For 12 crystals that contain magnesium, we calculated the formation energy, effective electron mass, longitudinal speed of sound and elastic constant C13 with PBEsol in VASP, and the results are listed in the table.

\begin{tabular}{lrrrrr}
\hline
crystal & structure & formation energy (eV/atom) & electron mass (mₑ) & longitudinal speed of sound (km/s) & C13 (GPa) \\
\hline
MgZnAsI & P3m1 & -0.4134 & 0.156 & 3.12 & 11 \\
MgSn2Br6 & P-31m & -1.0872 & 0.333 & 3.26 & 28 \\
MgCdTe2 & P-4m2 & -0.5971 & 0.120 & 3.39 & 33 \\
Mg3Zn2CdTe6 & P3m1 & -0.5851 & 0.110 & 3.56 & 27 \\
MgHfAs2 & I-42d & -0.4265 & 0.814 & 3.62 & 52 \\
Mg2TeS & R3m & -1.0555 & 0.224 & 4.49 & 30 \\
Mg2ZnCdS4 & P3m1 & -1.0494 & 0.197 & 5.19 & 45 \\
MgCdSn2O6 & R3 & -1.8569 & 0.224 & 5.93 & 84 \\
Na2MgF4 & I4/mmm & -3.0566 & 0.564 & 6.10 & 32 \\
Mg2GaIn3O8 & R-3m & -2.0196 & 0.253 & 6.36 & 94 \\
Mg2Ga3InO8 & R-3m & -2.1574 & 0.271 & 6.97 & 98 \\
Ca2MgO3 & P-3m1 & -2.9172 & 0.657 & 8.21 & 68 \\
\hline
\end{tabular}

In most cases, going to a crystal with a higher elastic constant C13 also brings a higher longitudinal speed of sound. The tendency does not hold everywhere. Take MgHfAs2 and Na2MgF4: MgHfAs2 has the higher elastic constant C13, 52 GPa against 32 GPa, but its longitudinal speed of sound of 3.62 km/s is lower than the 6.10 km/s of Na2MgF4. The highest elastic constant C13 in the table belongs to Mg2Ga3InO8, at 98 GPa, and the lowest to MgZnAsI, at 11 GPa.

These results do not tell us whether each crystal can be made. Some of them exist only as calculations.